# Computed density of states near the Fermi level and surface energy of films with (100) faces that contain silicon

For 7 films with (100) faces that contain silicon, the table gives the density of states near the Fermi level and surface energy that the unnamed code yields at the PBE level.

```
crystal	crystal structure	film	DOS within 0.2 eV of the Fermi level (states/eV per atom)	surface energy (J/m²)
NbSi2(100)	I4/mmm	6.6 Å	0.50	2.226
WMoSi4(100)	C2/m	4.1 Å	0.77	2.208
ZrTiSi3Ge(100)	C2	6.6 Å	0.59	1.569
W2MoSi6(100)	Fmmm	6.8 Å	0.68	2.234
IrSi(100)	Pnma	16.7 Å	0.55	2.487
LaNiSi(100)	I4_1md	10.5 Å	0.78	1.273
LaNi2SiSn(100)	I4mm	6.4 Å	0.82	1.214
```

Crystals with a higher density of states near the Fermi level mostly have a lower surface energy. One exception involves WMoSi4(100) and ZrTiSi3Ge(100). The density of states near the Fermi level of WMoSi4(100) is higher (0.77 states/eV per atom against 0.59 states/eV per atom), but its surface energy is higher (2.208 J/m² against 1.569 J/m²). Despite a similar density of states near the Fermi level, 0.77 states/eV per atom for WMoSi4(100) and 0.78 states/eV per atom for LaNiSi(100), the two differ clearly in the surface energy: 2.208 J/m² against 1.273 J/m². The table places LaNi2SiSn(100) at the top in density of states near the Fermi level, with 0.82 states/eV per atom, and NbSi2(100) at the bottom, with 0.50 states/eV per atom.